# Surface energy, electron affinity, mean nearest-neighbour distance and band gap of selected films with (010) faces that contain phosphorus

Using PBE within the unnamed code, we calculated the surface energy, electron affinity, mean nearest-neighbour distance and band gap of 11 films with (010) faces that contain phosphorus. The results are collected in the table.

| crystal | crystal structure | film | surface energy (J/m²) | electron affinity (eV) | mean nearest-neighbour distance (Å) | band gap (eV) |
|---|---|---|---|---|---|---|
| Al2GaAs2P(010) | Cm | 6.0 Å | 0.8 | 4.96 | 2.4019 | 0.41 |
| MgGeP2(010) | Pna2_1 | 12.2 Å | 0.6 | 4.07 | 2.3639 | 1.41 |
| Ga3Sb2P(010) | Imm2 | 19.0 Å | 0.4 | 4.27 | 2.4898 | 0.23 |
| Ga2In3As2P3(010) | Cm | 6.2 Å | 0.6 | 4.55 | 2.4627 | 0.56 |
| GaInAsP(010) | Cm | 10.3 Å | 0.4 | 4.03 | 2.4564 | 1.07 |
| Al3InSb2P2(010) | Cm | 10.6 Å | 0.6 | 4.28 | 2.4666 | 0.86 |
| In5As2P3(010) | Cm | 8.6 Å | 0.5 | 4.07 | 2.5775 | 1.03 |
| Al6SbAs3P2(010) | Cm | 12.1 Å | 0.6 | 3.87 | 2.4148 | 1.38 |
| Al6As5P(010) | Cm | 6.0 Å | 0.8 | 5.03 | 2.4313 | 0.41 |
| Ga4SbAs2P(010) | Cm | 8.2 Å | 0.5 | 3.89 | 2.4464 | 1.03 |
| In4As2PN(010) | Cm | 8.3 Å | 0.4 | 4.35 | 2.3766 | 0.77 |

The largest electron affinity in the table, 5.03 eV, belongs to Al6As5P(010), and the smallest, 3.87 eV, to Al6SbAs3P2(010). The data indicate an inverse tendency: where the electron affinity is larger, the band gap is mostly smaller.

A counterexample is given by Ga2In3As2P3(010) and Ga3Sb2P(010). With an electron affinity of 4.55 eV, Ga2In3As2P3(010) exceeds Ga3Sb2P(010) (4.27 eV) in this respect, but its band gap, 0.56 eV, is larger than the 0.23 eV found for Ga3Sb2P(010). Likewise, MgGeP2(010) does not follow the trend when compared with Ga4SbAs2P(010): its electron affinity is larger (4.07 eV against 3.89 eV), whereas its band gap, at 1.41 eV, is larger than the 1.03 eV of Ga4SbAs2P(010). The comparison of Ga3Sb2P(010) with Al3InSb2P2(010) is instructive: the electron affinity is practically equal (4.27 eV versus 4.28 eV), while the band gap differs clearly (0.23 eV versus 0.86 eV). Crystals that contain antimony, 4 in number, show a mean electron affinity of 4.08 eV, whereas the others show a mean of 4.44 eV.